## Computed minimum optical phonon frequency and maximum zone-centre phonon frequency without LO shift of crystals of space group I-4 that contain sulfur

This table gives the minimum optical phonon frequency and maximum zone-centre phonon frequency without LO shift of 8 crystals of space group I-4 that contain sulfur. The values are results of calculations with MACE-MPA-0 in MACE 0.3.16. The mean atomic mass in the table was not computed. It is fixed by the chemical formula.

| crystal | min. optical phonon at Γ (cm⁻¹) | max. phonon at Γ, no LO shift (cm⁻¹) | mean atomic mass (u) |
|---|---|---|---|
| GaInAu2S4 | -29.3 | 296 | 88.34 |
| WSnS4 | -32.4 | 444 | 71.80 |
| HfSnS4 | 59.4 | 378 | 70.91 |
| GaInAg2S4 | 40.6 | 313 | 66.07 |
| Na2GaInS4 | 87.6 | 326 | 44.85 |
| Al2CuAgS4 | 48.2 | 416 | 44.20 |
| LiAgB2S4 | 83.1 | 601 | 33.08 |
| AlPS4 | 94.8 | 487 | 31.03 |

Crystals with a higher minimum optical phonon frequency tend to have a lower mean atomic mass. The rule is not strict. Compare GaInAu2S4 and WSnS4. The minimum optical phonon frequency of GaInAu2S4 is higher, at -29.3 cm⁻¹ against -32.4 cm⁻¹. Yet its mean atomic mass is higher: 88.34 u against 71.80 u.

Some frequencies in the table are listed as negative. These are imaginary frequencies by convention. They show that the structure is not stable in this form.